### Defect formation energy and outward shift of the neighbours of point defects in crystals that contain titanium: calculated values

Scope: 14 point defects in crystals that contain titanium. Quantities: defect formation energy and outward shift of the neighbours. Method: MACE-MPA-0+D3(BJ), run in MACE.

```
crystal	crystal structure	defect	defect formation energy (eV)	mean outward shift of neighbours (Å)
Ba2ZrTiO6	Pmm2	Zr-on-Ti antisite, cell of 40 atoms	-0.7	0.103
TiNiSn	half-Heusler	Ni vacancy, cell of 23 atoms	2.2	-0.048
HfTiN2Cl2	Pmm2	N vacancy (site 1 of 2), cell of 23 atoms	2.4	0.158
Ba2TiSnO6	Amm2	Sn-on-Ti antisite, cell of 40 atoms	4.3	0.099
SrTiO3	cubic perovskite	Ti-on-Sr antisite, cell of 35 atoms	4.8	-0.035
ZrTi2Pb3O9	Pmm2	O vacancy (site 2 of 6), cell of 29 atoms	4.9	0.125
PbTiO3	P4mm	O vacancy (next to 1 Ti), cell of 29 atoms	5.2	0.238
Hf3TiO8	I-42m	O vacancy (3-fold site), cell of 23 atoms	5.4	0.143
TiCdCu2S4	I-42m	Ti vacancy, cell of 31 atoms	5.6	-0.241
BaSrZrTiO6	F-43m	O vacancy, cell of 29 atoms	5.6	0.109
ZrHfTi2O8	P2	O vacancy (site 1 of 4), cell of 23 atoms	5.7	0.135
Ba3HfTi2O9	Pmm2	Ba vacancy (site 2 of 2), cell of 29 atoms	9.0	0.039
CaTiSiO5	C2/c	Ca vacancy, cell of 31 atoms	9.2	0.096
BaTiO3	Amm2	Ti vacancy, cell of 29 atoms	13.8	0.186
```

The O vacancy in PbTiO3 has the largest outward shift of the neighbours in the table, 0.238 Å, and the Ti vacancy in TiCdCu2S4 the smallest, −0.241 Å. In this table, the defect formation energy and the outward shift of the neighbours show no clear relation.

For the 11 crystals that contain oxygen, the mean outward shift of the neighbours is 0.113 Å, compared with −0.044 Å for the others. The Ti vacancy in TiCdCu2S4 and the O vacancy in ZrHfTi2O8 have nearly the same defect formation energy (5.6 eV and 5.7 eV) but clearly different outward shifts of the neighbours (−0.241 Å and 0.135 Å).

Defect energies are for neutral defects, with atoms exchanged with the pure elements.